Films that contain nickel and their work function, density of states near the Fermi level and surface energy

The work function, density of states near the Fermi level and surface energy in this table came from PBE calculations run in SIESTA, one for each of the 7 films that contain nickel.

```
crystal        crystal structure    film  work function (eV)  DOS within 0.2 eV of the Fermi level (states/eV per atom)  surface energy (J/m²)
MnAl2Ni(110)              P4/mmm   9.9 Å                4.46                                                       0.56                    1.9
AlNi(110)              CsCl type  14.2 Å                4.54                                                       0.50                    1.7
Fe2NiPt(110)                Pmmm   8.6 Å                4.80                                                       0.87                    2.1
BaNi2As2(001)               C2/m   3.9 Å                4.16                                                       0.51                    0.7
VNiPt(010)                  Imm2   9.1 Å                4.13                                                       1.34                    3.0
Ta2Ni(101)                I4/mcm   3.8 Å                3.75                                                       1.25                    2.9
ZrNiSi2(100)              Pmn2_1   5.8 Å                3.94                                                       0.64                    1.5
```

Of all the crystals, VNiPt(010) had the highest surface energy, 3.0 J/m², and BaNi2As2(001) had the lowest surface energy, 0.7 J/m². On the whole, density of states near the Fermi level and surface energy moved together here. Where the density of states near the Fermi level was higher, the surface energy was mostly higher. Take BaNi2As2(001) and AlNi(110). BaNi2As2(001) had a higher density of states near the Fermi level (0.51 states/eV per atom vs. 0.50 states/eV per atom) but a lower surface energy (0.7 J/m² vs. 1.7 J/m²), which went against the trend.